### Films with (11-20) faces: band gap, mean nearest-neighbour distance and surface energy

Band gap, mean nearest-neighbour distance and surface energy, calculated with LDA in VASP, for 8 films with (11-20) faces. Values are below.

| crystal | crystal structure | film | band gap (eV) | mean nearest-neighbour distance (Å) | surface energy (J/m²) |
|---|---|---|---|---|---|
| Ag2F(11-20) | CdI2 type | 7.2 Å | 0.000 | 2.38 | 1.0 |
| MgAg(11-20) | R-3m | 8.9 Å | 0.000 | 2.76 | 1.0 |
| NbAlN2(11-20) | R-3m | 8.6 Å | 0.000 | 1.99 | 3.1 |
| InCuO2(11-20) | P6_3/mmc | 4.9 Å | 0.336 | 1.86 | 1.1 |
| HgCdTe2(11-20) | P3m1 | 4.5 Å | 1.885 | 2.71 | 0.3 |
| MgZnO2(11-20) | R3m | 6.4 Å | 1.947 | 1.88 | 1.4 |
| Al2AsP(11-20) | P3m1 | 3.9 Å | 2.025 | 2.31 | 0.8 |
| MgCdTe2(11-20) | P3m1 | 6.8 Å | 2.139 | 2.73 | 0.4 |

NbAlN2(11-20) has the highest surface energy in the table, 3.1 J/m². HgCdTe2(11-20) has the lowest, 0.3 J/m². As mean nearest-neighbour distance goes up, surface energy mostly goes down. A few rows do not fit. One case that does not fit: MgAg(11-20) against HgCdTe2(11-20). The mean nearest-neighbour distance of MgAg(11-20) is larger (2.76 Å against 2.71 Å). Its surface energy is higher (1.0 J/m² against 0.3 J/m²).